### Results: distance to the site's neighbours and change in volume per atom for point defects in crystals that contain indium

I ran PET-OMat-S calculations in UPET 0.3.1 for 13 point defects in crystals that contain indium and collected their distance to the site's neighbours and change in volume per atom in the table below.

<table>
<tr><th>crystal</th><th>crystal structure</th><th>defect</th><th>mean distance to neighbours (Å)</th><th>change in volume (%)</th></tr>
<tr><td>In2Ge2O7</td><td>C2/m</td><td>Si-doped, cell of 33 atoms</td><td>1.8340</td><td>-5.1</td></tr>
<tr><td>Ga3In3As5P</td><td>P3m1</td><td>6.67% C</td><td>2.1655</td><td>-3.3</td></tr>
<tr><td>InAs</td><td>zinc blende</td><td>6.25% Si</td><td>2.4449</td><td>-1.5</td></tr>
<tr><td>Al3Ga2InN6</td><td>Cm</td><td>Zn-doped, cell of 48 atoms</td><td>2.0469</td><td>-1.0</td></tr>
<tr><td>InCuSe2</td><td>I-42d</td><td>10% Ti</td><td>2.4713</td><td>-0.9</td></tr>
<tr><td>Ga2InBP4</td><td>P3m1</td><td>Cd-doped, cell of 32 atoms</td><td>2.4956</td><td>-0.7</td></tr>
<tr><td>Sc2Al2InN5</td><td>R-3m</td><td>25% Mg</td><td>2.2418</td><td>-0.6</td></tr>
<tr><td>LaIn3</td><td>Cu3Au type</td><td>4.17% Sb</td><td>3.4118</td><td>0.3</td></tr>
<tr><td>InBi</td><td>zinc blende</td><td>Sn-doped, cell of 32 atoms</td><td>3.0028</td><td>0.5</td></tr>
<tr><td>Ga5InP6</td><td>P3m1</td><td>Cd-doped, cell of 36 atoms</td><td>2.5424</td><td>1.3</td></tr>
<tr><td>AlGa2In5Sb8</td><td>Amm2</td><td>20% Sn</td><td>2.9057</td><td>1.4</td></tr>
<tr><td>InAlN2</td><td>P3m1</td><td>P-doped, cell of 36 atoms</td><td>2.3563</td><td>3.4</td></tr>
<tr><td>In2AsP</td><td>P2_13</td><td>25% Te</td><td>2.9760</td><td>5.5</td></tr>
</table>

Of all entries, In2AsP with 25% Te comes out with the largest change in volume per atom (5.5 %). The smallest change in volume per atom is that of Si-doped In2Ge2O7, at -5.1 %. As a rule in this table, a larger change in volume per atom goes together with a larger distance to the site's neighbours. P-doped InAlN2 and LaIn3 with 4.17% Sb go against this. P-doped InAlN2 has the larger change in volume per atom of the two, 3.4 % compared with 0.3 %, but its distance to the site's neighbours, 2.3563 Å, is smaller than the 3.4118 Å of LaIn3 with 4.17% Sb.